Results for crystals of space group Amm2 that contain nitrogen: minimum direct gap, effective electron mass, formation energy and density

This table collects calculated values of minimum direct gap, effective electron mass, formation energy and density for 7 crystals of space group Amm2 that contain nitrogen. The calculations used rVV10 as implemented in the unnamed plane-wave code.

| crystal | minimum direct gap (eV) | electron mass (mₑ) | formation energy (eV/atom) | density (g/cm³) |
|---|---|---|---|---|
| InB2PN2 | 0.54 | 0.4 | 0.0086 | 3.8 |
| GaInBN3 | 0.39 | 0.2 | -0.0029 | 5.0 |
| GaB2PN2 | 1.13 | 0.4 | -0.2547 | 3.1 |
| B2PN | 1.37 | 0.5 | -0.2629 | 2.2 |
| AlB2PN2 | 1.05 | 0.4 | -0.5138 | 2.2 |
| ScGaBN3 | 1.33 | 0.4 | -0.5750 | 4.0 |
| AlGaBN3 | 2.03 | 0.3 | -0.6042 | 3.4 |

Crystals with a larger effective electron mass tend to have a lower density. Compare ScGaBN3 with AlGaBN3. The effective electron mass is 0.4 mₑ for ScGaBN3 and 0.3 mₑ for AlGaBN3. The density, however, is 4.0 g/cm³ for ScGaBN3 and 3.4 g/cm³ for AlGaBN3, so it is higher for ScGaBN3. For the 4 crystals that contain phosphorus, the mean density is 2.8 g/cm³. It is 4.1 g/cm³ for all other crystals. Consider AlB2PN2 2.2 g/cm³, GaB2PN2 3.1 g/cm³, InB2PN2 3.8 g/cm³. These crystals differ in a single element from one group, and their density grows with every step down the group.